Below, the band gap, density, lattice parameter c and volume per atom are listed for 8 crystals of space group P-4m2. These values were obtained from calculations with rSCAN in GPAW 26.7.0.

| crystal | band gap (eV) | density (g/cm³) | c (Å) | volume per atom (Å³) |
|---|---|---|---|---|
| In2SbAs | 0.00 | 5.6 | 6.328 | 31.7 |
| TlCuTe2 | 0.00 | 6.9 | 6.279 | 31.4 |
| In2AsP | 0.51 | 5.2 | 5.993 | 26.9 |
| Al2SbAs | 1.07 | 4.0 | 5.926 | 26.0 |
| Al2AsP | 1.57 | 3.1 | 5.573 | 21.6 |
| GaBP2 | 0.64 | 3.7 | 5.176 | 15.8 |
| ScTaO4 | 3.07 | 7.7 | 5.173 | 10.5 |
| GaAlN2 | 3.37 | 4.7 | 4.444 | 11.0 |

A clear difference in band gap (0.64 eV against 3.07 eV) is found between GaBP2 and ScTaO4, even though their lattice parameters c (5.176 Å and 5.173 Å) are close. The lattice parameter c and the band gap broadly run in opposite directions: the crystals with a larger lattice parameter c mostly have a smaller band gap. This does not hold for Al2SbAs and GaBP2. The lattice parameter c of Al2SbAs is larger (5.926 Å against 5.176 Å), but its band gap is larger, at 1.07 eV against 0.64 eV. The 3 crystals that contain aluminium have a mean band gap of 2.00 eV, and the others one of 0.84 eV.